Calculations with PW91, carried out in SIESTA, gave the band gap and effective electron mass of 6 crystals of space group R3 shown in the table. All crystal structures had been relaxed with PBEsol before these calculations. Unlike the other columns, the mean atomic mass was derived from the chemical formula rather than from the calculations.

```
crystal     mean atomic mass (u)  band gap (eV)  electron mass (mₑ)
TaNbAg2O6                     59           1.62               0.595
Al2GaInS6                     43           1.69               0.170
LiTaNbAgO6                    48           2.08               1.403
NaLiTaNbO6                    40           3.09               1.051
Al2GaInO6                     33           3.11               0.314
Sc2AlGaO6                     28           4.40               2.309
```

In most cases, a higher mean atomic mass was accompanied by a smaller band gap. An exception was LiTaNbAgO6, whose mean atomic mass of 48 u exceeded the 43 u of Al2GaInS6, while its band gap of 2.08 eV was larger than the 1.69 eV of Al2GaInS6. Among these crystals, the band gap reached its maximum of 4.40 eV for Sc2AlGaO6 and its minimum of 1.62 eV for TaNbAg2O6.